**Crystals that contain yttrium: computed effective hole mass, minimum direct gap, mean nearest-neighbour distance and effective electron mass**

The effective hole mass, minimum direct gap, mean nearest-neighbour distance and effective electron mass of 14 crystals that contain yttrium, calculated at the PBEsol level with VASP, are listed in the table.

```
crystal       structure  hole mass (mₑ)  minimum direct gap (eV)  mean nearest-neighbour distance (Å)  electron mass (mₑ)
YScGa2N4            I-4            1.92                    2.685                                2.019                 0.5
La4Y2O9            C2/m            1.89                    3.899                                2.317                 1.2
YScIn2O6             R3            1.52                    2.924                                2.112                 0.3
Y3ScGa2N6            Cm            1.13                    1.738                                2.057                 0.3
Li2YBiS4           C2/m            0.91                    2.389                                2.703                 0.4
YAl5N6             P3m1            0.89                    2.588                                1.920                 0.4
YSc3Ga3In2N9       P31m            0.85                    1.993                                2.177                 0.6
La2YAl3O9          Cmmm            0.84                    3.418                                2.016                 0.5
YAl2In2N5         I-4m2            0.75                    0.995                                2.030                 0.2
LuYAl2O6         P4/mmm            0.73                    3.538                                1.976                 0.4
YScAl2In2N6        P3m1            0.69                    1.883                                2.203                 0.5
Y2ScGaN4            R3m            0.58                    1.300                                2.286                 0.3
YSc2Al3N6          Amm2            0.47                    0.915                                2.055                 0.4
YCuSeO              R3m            0.26                    0.966                                2.223                 0.3
```

For the crystals considered here, mean nearest-neighbour distance and minimum direct gap vary largely independently of each other. La2YAl3O9 and YAl2In2N5 have nearly the same mean nearest-neighbour distance (2.016 Å and 2.030 Å) but clearly different minimum direct gaps (3.418 eV and 0.995 eV).